**Calculated values of distance to the site's neighbours and change in volume per atom across chlorine-doped crystals that contain sulfur**

For 17 chlorine-doped crystals that contain sulfur, we calculated the distance to the site's neighbours and change in volume per atom with PBEsol, using VASP 6.6.1, and the results are collected in the table below.

| crystal | crystal structure | defect | mean distance to neighbours (Å) | change in volume (%) |
|---|---|---|---|---|
| TlNi2S2 | I4/mmm | Cl-doped, cell of 25 atoms | 3.073 | 3.90 |
| Zn2CdTeS2 | P3m1 | Cl-doped, cell of 36 atoms | 2.730 | 2.28 |
| Zr2CS | P6_3/mmc | Cl-doped, cell of 32 atoms | 2.505 | 2.24 |
| VAg3Se3S | R3m | Cl-doped, cell of 32 atoms | 2.620 | 2.12 |
| Cd4TeS3 | P3m1 | Cl-doped, cell of 32 atoms | 2.768 | 2.01 |
| Zn6TeSe3S2 | Pm | Cl-doped, cell of 24 atoms | 2.582 | 1.48 |
| Zn6TeS5 | P3m1 | Cl-doped, cell of 48 atoms | 2.533 | 1.46 |
| Mg2ZnCdS4 | R3m | Cl-doped, cell of 32 atoms | 2.720 | 1.32 |
| SnPb5Se3S3 | Cm | Cl-doped, cell of 24 atoms | 3.069 | 1.31 |
| Ni3Sn2S2 | R-3m | Cl-doped, cell of 28 atoms | 2.237 | 0.79 |
| Cu2S | I4_1/amd | Cl-doped, +0.75% biaxial strain in the (001) plane, cell of 24 atoms | 2.342 | 0.64 |
| PdS | NiAs type | Cl-doped, +2% biaxial strain in the (0001) plane, cell of 36 atoms | 2.672 | 0.36 |
| ScZrAgS4 | Imma | Cl-doped, cell of 28 atoms | 2.718 | 0.25 |
| Pb4SeS3 | Pm-3m | Cl-doped, cell of 32 atoms | 3.034 | 0.06 |
| Sb4AsPS4 | Cm | Cl-doped, cell of 30 atoms | 2.877 | 0.00 |
| PtTeS | P3m1 | Cl-doped, cell of 27 atoms | 2.518 | -0.07 |
| PtSnTe2S2 | Cm | Cl-doped, cell of 24 atoms | 2.745 | -1.17 |

Of all the entries, Cl-doped TlNi2S2 reaches the largest distance to the site's neighbours, 3.073 Å, whereas Cl-doped Ni3Sn2S2 shows the smallest, 2.237 Å. No clear connection between the distance to the site's neighbours and the change in volume per atom emerges from these values. Cl-doped Zn2CdTeS2 and Cl-doped PtSnTe2S2 have nearly the same distance to the site's neighbours (2.730 Å and 2.745 Å), but their change in volume per atom differs clearly, at 2.28 % and -1.17 %.